## Point defects in crystals that contain hydrogen: computed gap between filled and empty levels, outward shift of the neighbours, defect formation energy and maximum shift of a host atom

The following gap between filled and empty levels, outward shift of the neighbours, defect formation energy and maximum shift of a host atom of 7 point defects in crystals that contain hydrogen were calculated with VASP at the rev-vdW-DF2 level.

```
crystal	crystal structure	defect	gap between filled and empty levels (eV)	mean outward shift of neighbours (Å)	defect formation energy (eV)	max. shift of a host atom (Å)
Mg2H2O3	P-3m1	H vacancy, cell of 27 atoms	0.000	0.08	2.71	0.3
H6C6Br3N	P2_1/m	H vacancy (site 3 of 5), cell of 31 atoms	1.304	0.08	2.79	0.1
As3H5O10	P-1	H vacancy (site 1 of 3), cell of 35 atoms	0.164	0.09	3.14	0.3
ZnCdH4O4	P2/m	O vacancy (3-fold site), cell of 29 atoms	2.728	-0.89	3.23	1.1
NiH2O2	P-3m1	O vacancy, cell of 44 atoms	0.493	-1.05	3.34	1.1
MnH2O2	C2/m	O vacancy, cell of 29 atoms	1.175	-1.09	3.52	1.1
CdH2O2	P-3m1	Cd vacancy, cell of 29 atoms	0.000	0.23	5.52	0.6
```

As a rule, though not strictly, maximum shifts of a host atom and defect formation energies rise together in this table. The O vacancy in ZnCdH4O4 and the Cd vacancy in CdH2O2 go against this tendency: the O vacancy in ZnCdH4O4 has the larger maximum shift of a host atom (1.1 Å against 0.6 Å), yet its defect formation energy is lower (3.23 eV against 5.52 eV). Each defect is neutral, and atoms that are added or removed are exchanged with the pure elements.